Calculated density, band gap and volume per atom of crystals of space group P-4m2

Below are 9 crystals of space group P-4m2. Their density, band gap and volume per atom come from calculations with SCAN in VASP 6.6.1. We did not calculate the mean atomic mass. It comes directly from the formula of each crystal.

| crystal | density (g/cm³) | band gap (eV) | mean atomic mass (u) | volume per atom (Å³) |
|---|---|---|---|---|
| InBN2 | 6.395 | 1.1 | 38.4 | 9.97 |
| AlGaIn2N4 | 6.099 | 1.0 | 47.8 | 13.01 |
| AlGaIn2P4 | 4.110 | 1.7 | 56.3 | 22.74 |
| Sb2AsN | 5.670 | 0.0 | 83.1 | 24.34 |
| SiGe2Sn | 4.897 | 0.2 | 73.0 | 24.76 |
| AlGaIn2As4 | 5.127 | 0.6 | 78.3 | 25.35 |
| GaIn5As6 | 5.539 | 0.0 | 91.1 | 27.31 |
| Hg2TeS | 7.800 | 0.0 | 140.2 | 29.85 |
| AlGaIn2Sb4 | 5.308 | 0.1 | 101.7 | 31.81 |

In the table, the volume per atom ranges from 9.97 Å³ for InBN2 to 31.81 Å³ for AlGaIn2Sb4. So AlGaIn2Sb4 has the largest volume per atom and InBN2 the smallest volume per atom. There is a trend in the table. Crystals with a larger volume per atom tend to have a higher mean atomic mass.

The trend does not hold for SiGe2Sn and Sb2AsN. SiGe2Sn has a volume per atom of 24.76 Å³ and Sb2AsN one of 24.34 Å³. Still, the mean atomic mass of SiGe2Sn is lower: 73.0 u against 83.1 u. We split the table into two groups. The 3 crystals that contain nitrogen have a mean volume per atom of 15.77 Å³. The others average 26.97 Å³.